**Results for single layers: band gap and ionisation energy**

For 12 single layers we compute the band gap and ionisation energy with HSE06 in Quantum ESPRESSO. The table gives the values. A relaxation with PBEsol precedes these calculations and fixes the structures.

| crystal | band gap (eV) | ionisation energy (eV) |
|---|---|---|
| CdCl2 | 5.26 | 8.85 |
| AlB3N4 | 5.08 | 6.32 |
| AlB2N3 | 4.80 | 6.15 |
| AlBN2 | 4.53 | 6.16 |
| MnCdCl4 | 4.43 | 7.82 |
| CdBr2 | 4.38 | 7.93 |
| AgI | 3.21 | 6.50 |
| CrIBr2 | 2.57 | 7.04 |
| CrFeBr6 | 2.50 | 7.67 |
| AlBP2 | 2.27 | 5.65 |
| TiCrCl6 | 2.02 | 6.66 |
| WMoO4 | 1.76 | 7.28 |

We find no clear connection between the band gap and the ionisation energy here.